For 6 crystals that contain vanadium, the elastic constant C13 and elastic constant C44 were calculated with LDA, using CP2K 2026.2. The table collects the results.

| crystal | structure | C13 (GPa) | C44 (GPa) |
|---|---|---|---|
| TiVCN | P4/mmm | 143 | 208.92 |
| VSi2 | P6_222 | 82 | 149.29 |
| VCo2Si2 | I4/mmm | 160 | 64.88 |
| VSe2 | CdI2 type | 23 | 19.80 |
| VBr2 | CdI2 type | 15 | 9.02 |
| VI2 | CdI2 type | 11 | 8.26 |

Crystals with a higher elastic constant C44 mostly have a higher elastic constant C13 as well. Compare TiVCN with VCo2Si2: a higher elastic constant C44 for TiVCN (208.92 GPa against 64.88 GPa) comes with a lower elastic constant C13 (143 GPa against 160 GPa). The elastic constant C13 ranges from 11 GPa for VI2 to 160 GPa for VCo2Si2.